# Computed effective hole mass, density, mean nearest-neighbour distance and effective electron mass: crystals of four elements

In the table, 15 crystals of four elements are given with their effective hole mass, density, mean nearest-neighbour distance and effective electron mass, which were obtained from r2SCAN calculations in VASP.

```
crystal             hole mass (mₑ)  density (g/cm³)  mean nearest-neighbour distance (Å)  electron mass (mₑ)
AgHgSCl (Pmma)                1.53             6.09                                 2.50                 0.4
Ga2InBN4 (P3m1)               0.49             6.02                                 1.82                 0.2
Cd4Pb2Se3S3 (P3m1)            0.91             5.48                                 2.64                 0.3
KAg2AsO4 (I-42m)              1.12             5.33                                 2.01                 0.3
LaYH2O4 (P-1)                 2.45             5.02                                 1.63                 0.6
Ag6AsPS8 (Pm)                 0.93             4.77                                 2.27                 0.2
YScAl2N4 (P4/mmm)             0.34             4.56                                 2.14                 0.4
Al3GaInAs5 (Pm)               0.22             4.45                                 2.47                 0.1
Mg4SnSe3S2 (R-3m)             0.82             4.16                                 2.71                 0.4
NaZnBO3 (C2/c)                1.39             4.06                                 1.68                 0.5
K4MgNi3F12 (Im-3m)            1.22             3.80                                 2.16                 1.8
KNaTeO3 (P3)                  1.98             3.71                                 2.09                 1.4
Mg2Zn2SeS3 (Cm)               0.53             3.37                                 2.38                 0.2
MgAl4CdS8 (F-43m)             0.87             3.11                                 2.43                 0.4
K2BrClO6 (R3m)                2.15             2.93                                 1.84                 0.9
```

The effective hole mass of LaYH2O4, 2.45 mₑ, is the largest value in the table. At the other end, 0.22 mₑ is obtained for Al3GaInAs5. When the crystals are compared by effective hole mass, those with the larger values are mostly found to have a larger effective electron mass too. This does not hold for every pair. Ag6AsPS8 has a larger effective hole mass than YScAl2N4 (0.93 mₑ against 0.34 mₑ), but a smaller effective electron mass (0.2 mₑ against 0.4 mₑ). Averaged over the 5 crystals that contain oxygen, the effective hole mass is 1.82 mₑ. For the remaining crystals, the average is 0.79 mₑ.